### Calculated density of states near the Fermi level, volume per atom, formation energy and Fermi velocity of crystals of three elements

Below are 21 crystals of three elements with their density of states near the Fermi level, volume per atom, formation energy and Fermi velocity, calculated with r2SCAN using VASP.

```
crystal	DOS within 0.2 eV of the Fermi level (states/eV per atom)	volume per atom (Å³)	formation energy (eV/atom)	mean Fermi velocity (×10⁵ m/s)
MgCuO2 (R3m)	0.70	11.5	-1.678	1.99
Cd2NF (P-3m1)	0.18	14.7	-0.537	2.08
CuRuMo2 (P4mm)	0.94	14.2	0.220	2.68
TiZn2Ni (Heusler)	0.48	13.2	-0.234	2.98
NbAlN2 (P3m1)	0.44	12.0	-1.082	3.01
Hf2AlC (Imm2)	0.56	15.5	-0.327	3.04
TaMoC2 (Imm2)	0.58	11.0	-0.253	3.35
TaWC2 (P3m1)	0.55	13.3	0.218	3.85
TiNiSi2 (P4/mmm)	0.46	12.5	-0.479	4.38
Nb2PtRu (P4/mmm)	0.74	16.0	-0.440	4.55
W2GeC (R-3m)	0.54	13.5	0.226	4.64
Zr2SiGe (Immm)	0.36	18.9	-0.603	4.72
NbPt2Mo (Pmm2)	0.48	15.7	-0.538	5.47
AgSbTe2 (R-3m)	0.19	28.3	-0.100	6.03
InAuSb2 (P3m1)	0.52	31.7	0.019	6.53
YCdAu2 (Heusler)	0.50	20.8	-0.733	7.77
BeGaPt2 (Heusler)	0.43	13.3	-0.559	7.77
MgInGe (half-Heusler)	0.61	24.2	0.009	7.90
InBSb2 (C222)	0.45	22.7	0.573	8.04
Li2TlAg (Heusler)	0.30	17.5	-0.215	11.31
Li2InCd (F-43m)	0.25	18.9	-0.363	11.33
```

On the whole, the Fermi velocity and the volume per atom rise together, though not in every case. Compare BeGaPt2 and Nb2PtRu. The Fermi velocity is 7.77 ×10⁵ m/s for BeGaPt2 and 4.55 ×10⁵ m/s for Nb2PtRu, so BeGaPt2 has the higher Fermi velocity. Still, its volume per atom of 13.3 Å³ is smaller than the 16.0 Å³ of Nb2PtRu. BeGaPt2 and MgInGe have nearly the same Fermi velocity (7.77 ×10⁵ m/s and 7.90 ×10⁵ m/s) but clearly different volume per atom (13.3 Å³ and 24.2 Å³).